The table below lists mean nearest-neighbour distance and layer spacing for 11 sheets that contain tin. All values were calculated with r2SCAN+D3(BJ) in GPAW.

| crystal | form | mean nearest-neighbour distance (Å) | layer spacing (Å) |
|---|---|---|---|
| MgSn3O4 | 2 layers | 2.0686 | 4.620 |
| Sn2TeSe2S | 2 layers | 2.6810 | 6.390 |
| SnSeS | parallel, Se over S | 2.6239 | 6.843 |
| GeSnSe2S2 | 2 layers | 2.5112 | 6.167 |
| HgSnSe2 | 3 layers | 2.6753 | 7.957 |
| SnPbI6 | 2 layers | 2.9312 | 6.731 |
| SnTeS | 2 layers | 2.7239 | 6.707 |
| ZrSnSe2S2 | 2 layers | 2.5927 | 6.117 |
| SnS2 | 4 layers | 2.5678 | 5.963 |
| GeSnBi4Se8 | 2 layers | 2.8166 | 13.535 |
| SnSe2 | parallel, Se over Se | 2.7082 | 7.004 |

In most cases, a larger mean nearest-neighbour distance goes with a larger layer spacing. The trend fails for SnPbI6 and HgSnSe2. Of the two, SnPbI6 has the larger mean nearest-neighbour distance, at 2.9312 Å against 2.6753 Å. Yet its layer spacing of 6.731 Å is smaller than the 7.957 Å of HgSnSe2. The mean nearest-neighbour distance of SnPbI6 is the largest in the set (2.9312 Å). The mean nearest-neighbour distance of MgSn3O4 is the smallest (2.0686 Å).